This table collects 8 crystals of space group P31m that contain tellurium. Their lattice parameter c, mean nearest-neighbour distance, effective hole mass and effective electron mass were calculated with the unnamed plane-wave code at the r2SCAN level.

```
crystal       c (Å)  mean nearest-neighbour distance (Å)  hole mass (mₑ)  electron mass (mₑ)
Be5CdTe6     6.7416                                 2.48           0.350                 0.7
Li2Al3AgTe6  7.4751                                 2.77           0.389                 0.3
LiAl3Ag2Te6  7.5049                                 2.76           0.380                 0.3
MgZn5Te3S3   6.7652                                 2.44           0.353                 0.2
Mg3ZnCd2Te6  7.4425                                 2.74           0.345                 0.1
Mg3Zn2CdTe6  7.3810                                 2.71           0.338                 0.1
Zn5CdTe6     7.1808                                 2.66           0.273                 0.1
Cd6Te3SeS2   7.2466                                 2.64           0.251                 0.1
```

There is a general trend in the table for the mean nearest-neighbour distance to be larger where the lattice parameter c is larger. The trend does not hold for LiAl3Ag2Te6 and Li2Al3AgTe6. LiAl3Ag2Te6 has a larger lattice parameter c than Li2Al3AgTe6 (7.5049 Å and 7.4751 Å). Its mean nearest-neighbour distance of 2.76 Å is still smaller than the 2.77 Å of Li2Al3AgTe6. Of all entries, Be5CdTe6 has the smallest lattice parameter c and LiAl3Ag2Te6 the largest, at 6.7416 Å and 7.5049 Å respectively.